**Table of change in volume per atom, substitution energy and distance to the site's neighbours for point defects in crystals that contain lithium**

The table below lists the change in volume per atom, substitution energy and distance to the site's neighbours of 15 point defects in crystals that contain lithium. All values were calculated with PBEsol in the unnamed code.

```
crystal     crystal structure                                                               defect  change in volume (%)  substitution energy (eV)  mean distance to neighbours (Å)
Li3N                   P6/mmm                                            S-doped, cell of 32 atoms                 6.236                    -1.133                           2.2880
Li5NCl2                  R-3m                                           Si-doped, cell of 32 atoms                 9.536                     3.530                           2.3936
Li3Bi                   Fm-3m                                           Cd-doped, cell of 32 atoms                 2.788                     1.386                           2.9820
LiTi2O4                  Imm2                                            H-doped, cell of 35 atoms                -0.063                     5.014                           2.0608
Li4MgHg2Ge                R3m                                           Ag-doped, cell of 32 atoms                -0.961                     0.317                           2.7530
Li7Sn2                   Cmmm                                           In-doped, cell of 36 atoms                 0.433                     0.901                           3.0153
LiCdPt6                P4/mmm                                           Ni-doped, cell of 32 atoms                -1.534                     0.539                           2.7273
Li2O             antifluorite                                           As-doped, cell of 48 atoms                 7.187                     7.786                           2.3143
LiGeBO4                   I-4  Hg-doped, −1.2% biaxial strain in the (001) plane, cell of 56 atoms                 2.391                     6.341                           2.2826
Li4TiNb3                 R-3m    Cu-doped, −1% biaxial strain in the (111) plane, cell of 32 atoms                -0.262                    -1.137                           2.6777
LiNbO3                    R3c                                           Rh-doped, cell of 40 atoms                -1.177                     8.439                           1.9571
LiZn3CdPt3              P-4m2                                           Ag-doped, cell of 32 atoms                 1.203                     1.231                           2.7507
CaLiSn                  P-6m2                                           Cd-doped, cell of 36 atoms                 0.220                    -0.152                           2.8500
LiNbO2               P6_3/mmc                                            W-doped, cell of 32 atoms                -0.462                     3.390                           2.1048
BaLiP                   P-62m                                           Ge-doped, cell of 27 atoms                 0.916                     1.817                           3.0179
```

The change in volume per atom is largest for Si-doped Li5NCl2 (9.536 %) and smallest for Ni-doped LiCdPt6 (-1.534 %). For this set of crystals, the change in volume per atom does not follow the substitution energy in any obvious way. The mean change in volume per atom is -0.634 % for the 3 crystals that contain niobium and 2.363 % for all others.